Calculated band gaps of crystals that contain sulfur

For 11 crystals that contain sulfur, we calculated the band gaps with rVV10, using VASP 6.6.1, and the results are collected in the table below. All structures had previously been relaxed with r2SCAN+D3(BJ), a different method from the one used for the properties. The mean atomic mass listed here is fixed by the formula and is therefore not an outcome of the calculations.

| crystal | band gap (eV) | mean atomic mass (u) |
|---|---|---|
| Sn4Se5S3 (Cm) | 0.676 | 80.49 |
| Nb2SeS3Br4 (Cm) | 1.147 | 68.06 |
| Bi3SbTe4S2 (Cm) | 0.310 | 132.32 |
| HfPt2S6 (P-31m) | 1.017 | 84.56 |
| NbW3S8 (Pmm2) | 0.000 | 75.08 |
| WSnSeS3 (P3m1) | 0.000 | 79.62 |
| WMo3Se4S4 (R3m) | 0.799 | 76.32 |
| VReTe3S (P3m1) | 0.000 | 108.67 |
| CuS (Pmmn) | 0.000 | 47.80 |
| In4TeSe2S (Cm) | 0.329 | 97.11 |
| TaS2 (CdI2 type) | 0.000 | 81.69 |

Sorting the crystals by band gap brings no visible order to their mean atomic mass. Calculations of this kind do not show whether all of these crystals can be made, and some of them exist only on paper.